## Notes on change in volume per atom and density of states near the Fermi level in point defects in crystals that contain germanium

For each of 11 point defects in crystals that contain germanium, the change in volume per atom and density of states near the Fermi level were calculated with LDA, using GPAW 26.7.0, and are entered in the table.

```
crystal    crystal structure                      defect  change in volume (%)  DOS within 0.4 eV of the Fermi level (states/eV per atom)
Y2Ti2SiGe               P4mm  Ga-doped, cell of 24 atoms                 0.263                                                       1.11
SiGe7                     R3  As-doped, cell of 32 atoms                 0.888                                                       0.24
Ge                      Ia-3   C-doped, cell of 32 atoms                −3.638                                                       0.22
WMoSi3Ge                P4mm  Nb-doped, cell of 24 atoms                 0.968                                                       0.20
W2Si3Ge                 Aem2                    5.56% Al                 0.370                                                       0.18
Si2Ge3C                 Imm2                    16.7% Bi                 7.066                                                       0.16
Ge3C                     R3m  Sb-doped, cell of 28 atoms                 1.950                                                       0.15
Si2GeC                    Cm                     16.7% B                 0.741                                                       0.12
Ge6SnPb                 P3m1  Ga-doped, cell of 32 atoms                −0.343                                                       0.12
Si2GeSn                 P3m1   C-doped, cell of 32 atoms                −3.569                                                       0.09
BeGeAs2                  R3m   P-doped, cell of 28 atoms                −0.883                                                       0.08
```

No clear trend links the change in volume per atom to the density of states near the Fermi level here.